The table lists the mean nearest-neighbour distance, density and minimum direct gap of 15 crystals that contain phosphorus, calculated with r2SCAN+D3(BJ)-ATM in the unnamed plane-wave code.

```
crystal             mean nearest-neighbour distance (Å)  density (g/cm³)  minimum direct gap (eV)
Li3PO4 (Pnma)                                    1.6794            2.499                     6.79
GaAlP2 (P3m1)                                    2.3565            3.258                     2.09
Be2PI (R3m)                                      2.1838            3.525                     2.91
Al3CuP2Se2 (P-4m2)                               2.3748            3.630                     1.20
BaNaP (P-62m)                                    3.1080            3.785                     1.24
GaP (zinc blende)                                2.3523            4.172                     2.45
Ga3InAsP3 (Amm2)                                 2.3836            4.649                     1.38
GaIn4P5 (R3m)                                    2.4861            4.655                     0.92
InP (wurtzite)                                   2.5465            4.751                     1.16
AlIn5As2P4 (Cm)                                  2.4837            4.775                     1.15
In7AsP6 (Cm)                                     2.5531            4.885                     0.92
Ga3As2P (I-4m2)                                  2.4042            4.988                     1.47
In2AsP (P-4m2)                                   2.5777            5.201                     0.59
GaIn3As3P (Amm2)                                 2.5024            5.344                     0.39
In5As4P (I-4)                                    2.5945            5.444                     0.33
```

The largest minimum direct gap in the table belongs to Li3PO4 (6.79 eV), the smallest to In5As4P (0.33 eV). As a rule, a higher density goes with a smaller minimum direct gap, though the pattern is not strict. The trend does not hold everywhere. Compared with GaIn4P5, Ga3As2P has a higher density (4.988 g/cm³ against 4.655 g/cm³), but its minimum direct gap is larger (1.47 eV against 0.92 eV). Taking the 8 crystals that contain indium as a group, their mean minimum direct gap is 0.85 eV. The remaining crystals average 2.59 eV.